# Formation energy and lattice parameter a for crystals of space group Pmm2

For 7 crystals of space group Pmm2, the formation energy and lattice parameter a below were calculated with WC using GPAW. Mean atomic mass is derived from composition and is not a calculated result.

| crystal | formation energy (eV/atom) | mean atomic mass (u) | a (Å) |
|---|---|---|---|
| Mg3AsP | -0.57 | 36 | 4.2320 |
| NbVN2 | -1.27 | 43 | 2.7547 |
| Y2AlInN4 | -1.07 | 47 | 3.2630 |
| NaZn2TlF6 | -2.24 | 47 | 4.0514 |
| BeCd2HgS4 | -0.60 | 70 | 3.8915 |
| BeCd2HgSe4 | -0.50 | 94 | 4.0976 |
| BeCd2HgTe4 | -0.29 | 118 | 4.4068 |

- Formation energy and lattice parameter a tend to rise together: a higher formation energy mostly means a larger lattice parameter a.
- Y2AlInN4 and NaZn2TlF6 run against the tendency. Y2AlInN4 has the higher formation energy, -1.07 eV/atom against -2.24 eV/atom, yet the smaller lattice parameter a, 3.2630 Å against 4.0514 Å.
- The formation energy ranges from -2.24 eV/atom for NaZn2TlF6 to -0.29 eV/atom for BeCd2HgTe4.

Calculations of this kind do not show whether all of these crystals can be made. Some exist only on paper.